**Volume per atom and degree of spin polarisation near the Fermi level of crystals that contain cerium**

Below you'll find volume per atom and degree of spin polarisation near the Fermi level of 9 crystals that contain cerium, as calculated with PBEsol in the unnamed code.

```
crystal,volume per atom (Å³),degree of spin polarisation (%)
CeRu2Si2 (I4/mmm),16.6,23
CeAl4 (I4/mmm),19.8,49
K3CeF6 (Fm-3m),21.4,91
CeHgPd (P-62m),21.7,50
CeCdPd (P-62m),21.7,58
CeMgPd (P-62m),21.8,58
Rb3CeF6 (Fm-3m),23.4,91
Ca3Ce3CdPb (R-3m),28.7,53
RbCeSeO (Pmm2),30.5,98
```

Crystals with a larger volume per atom mostly have a higher degree of spin polarisation near the Fermi level as well, though not in every case. Ca3Ce3CdPb goes against this: its volume per atom is larger than that of K3CeF6 (28.7 Å³ against 21.4 Å³), yet its degree of spin polarisation near the Fermi level is lower, 53 % against 91 %. With volume per atom values of 21.4 Å³ and 21.7 Å³, K3CeF6 and CeCdPd are nearly matched, whereas their degree of spin polarisation near the Fermi level comes out at 91 % and 58 %.